## Computed Poisson's ratio, minimum optical phonon frequency and Debye temperature for crystals of space group P2_1

The table below gives the Poisson's ratio, minimum optical phonon frequency and Debye temperature of 9 crystals of space group P2_1, all calculated with SevenNet-l3i5 in SevenNet.

| crystal | Poisson's ratio | min. optical phonon at Γ (cm⁻¹) | elastic Debye temperature (K) |
|---|---|---|---|
| WMoO6 | 0.15 | 35.6 | 402.95 |
| AlGaInN3 | 0.28 | 116.5 | 541.02 |
| ScNbO4 | 0.30 | 108.1 | 610.70 |
| LuNbO4 | 0.31 | 92.6 | 462.47 |
| NbAlO4 | 0.31 | 122.4 | 640.42 |
| NiRuSi2 | 0.37 | 106.2 | 425.30 |
| CoIrSiGe | 0.37 | 89.1 | 289.05 |
| CoIrSi2 | 0.39 | 62.6 | 333.44 |
| CoPdGe2 | 0.41 | 76.8 | 220.12 |

Broadly, the higher the minimum optical phonon frequency, the higher the Debye temperature, though the rule is not strict. CoIrSiGe goes against this: its minimum optical phonon frequency is higher than that of WMoO6 (89.1 cm⁻¹ against 35.6 cm⁻¹), yet its Debye temperature is lower (289.05 K against 402.95 K). The minimum optical phonon frequency hardly differs between ScNbO4 (108.1 cm⁻¹) and NiRuSi2 (106.2 cm⁻¹), whereas the Debye temperature does: 610.70 K for ScNbO4, 425.30 K for NiRuSi2.